We use VASP to calculate, with rev-vdW-DF2, the elastic constant C11, density of states near the Fermi level and bulk modulus of 10 elemental crystals. The table collects the results.

```
crystal,structure,C11 (GPa),DOS within 0.2 eV of the Fermi level (states/eV per atom),bulk modulus (GPa)
W,bcc,543.6,0.5,321.96
Ru,fcc,491.8,1.1,326.39
Be,hcp,299.7,0.1,121.47
Ni,fcc,284.7,1.7,207.05
Mn,bcc,245.2,2.1,237.10
Cu,fcc,183.9,0.3,147.82
Au,fcc,172.7,0.3,157.34
Ti,fcc,139.2,1.7,113.13
Ag,fcc,126.9,0.3,105.00
Sn,diamond,56.7,0.1,38.05
```

Crystals with a higher bulk modulus mostly have a higher elastic constant C11 as well. Compare Mn and Be. The bulk modulus of Mn is higher, 237.10 GPa against 121.47 GPa, but its elastic constant C11 is lower: 245.2 GPa against 299.7 GPa. Of all entries, Ru shows the highest bulk modulus (326.39 GPa), while Sn shows the lowest bulk modulus (38.05 GPa).